### Mean nearest-neighbour distance and surface energy for a set of films that contain zirconium

Below are the mean nearest-neighbour distance and surface energy of 6 films that contain zirconium. All values come from PET-OMAD-S calculations run in UPET 0.3.1.

| crystal | crystal structure | film | mean nearest-neighbour distance (Å) | surface energy (J/m²) |
|---|---|---|---|---|
| Zr2CuOs(110) | P4/mmm | 4.6 Å | 2.6401 | 1.53 |
| ZrTe(11-20) | NiAs type | 5.6 Å | 2.8241 | 0.97 |
| ZrC(110) | rock salt | 8.3 Å | 2.2393 | 3.45 |
| Zr2HfTiN2(010) | Amm2 | 15.4 Å | 2.1537 | 2.10 |
| ZrMoP2(11-20) | P-6m2 | 9.9 Å | 2.4487 | 2.19 |
| ZrTi7N4(010) | Amm2 | 7.0 Å | 2.0314 | 2.21 |

The mean nearest-neighbour distance and the surface energy mostly move in opposite directions here. A crystal with a larger mean nearest-neighbour distance usually has a lower surface energy. One exception is ZrC(110) compared with Zr2HfTiN2(010): ZrC(110) has the larger mean nearest-neighbour distance of the two (2.2393 Å against 2.1537 Å), yet its surface energy is higher (3.45 J/m² against 2.10 J/m²). Of all the crystals listed, ZrTe(11-20) has the largest mean nearest-neighbour distance at 2.8241 Å, while ZrTi7N4(010) has the smallest at 2.0314 Å.